### Computed volume per atom and minimum direct gap for crystals that contain germanium

This table covers 15 crystals that contain germanium. It shows the volume per atom and minimum direct gap of each. The values were computed with SCAN, using VASP.

\begin{tabular}{lrrr}
\hline
crystal & structure & volume per atom (Å³) & minimum direct gap (eV) \\
\hline
Ge3N4 & Fd-3m & 9.94 & 2.577 \\
SiGeO4 & P-42\_1m & 8.56 & 3.713 \\
SiGePbO6 & P2 & 17.57 & 1.975 \\
Ge2TeSe & R-3m & 24.11 & 0.249 \\
GeSe & R3m & 22.77 & 0.504 \\
GeO2 & I4\_1/amd & 10.36 & 3.683 \\
Ca2GeO4 & I4/mmm & 11.71 & 4.298 \\
Ge3SnTe4 & Cm & 28.05 & 0.376 \\
SiGeO4 & F-43m & 18.64 & 5.025 \\
Ge4SnSe5 & Cm & 23.99 & 0.191 \\
CsGeBr3 & cubic perovskite & 33.57 & 0.625 \\
GeSnSeS & R3m & 24.38 & 0.409 \\
Ge6Te5Se & Cm & 26.13 & 0.562 \\
SiGe7 & P3m1 & 22.50 & 0.240 \\
NaGeNO & R3m & 17.11 & 0.808 \\
\hline
\end{tabular}

Crystals with a larger minimum direct gap mostly have a smaller volume per atom. This is a tendency, not a strict rule. An exception: CsGeBr3 has a minimum direct gap of 0.625 eV, above the 0.240 eV of SiGe7. Its volume per atom, 33.57 Å³, is larger than the 22.50 Å³ of SiGe7. Among the crystals here, 6 contain oxygen. For these, the minimum direct gap averages 3.250 eV. For all others it averages 0.637 eV.